**Mean nearest-neighbour distance, density and formation energy in a set of crystals of space group P-6m2 that contain arsenic**

Using SIESTA at the PW91 level, I obtained the mean nearest-neighbour distance, density and formation energy for 6 crystals of space group P-6m2 that contain arsenic, as tabulated below.

```
crystal     mean nearest-neighbour distance (Å)  density (g/cm³)  formation energy (eV/atom)
CaCdAsCl                                 2.7327             3.72                     −1.1725
ZnCdAsCl                                 2.6869             4.64                     −0.3040
MgCdAsCl                                 2.6827             3.87                     −0.7354
AlInAs2                                  2.6121             4.64                     −0.0804
La2BeAs2Te                               2.5867             4.60                     −0.8802
Y2BeAs2Te                                2.5098             4.34                     −0.8613
```

The mean density is 4.08 g/cm³ for the 3 crystals that contain chlorine and 4.53 g/cm³ for those that do not. In general, the formation energy is higher where the density is higher, although the trend is not strict. An exception is found for La2BeAs2Te and MgCdAsCl: the density of La2BeAs2Te is higher (4.60 g/cm³ against 3.87 g/cm³), yet its formation energy is lower (−0.8802 eV/atom against −0.7354 eV/atom). Measured volumes are usually slightly smaller than those from PW91, so measured densities are usually slightly higher.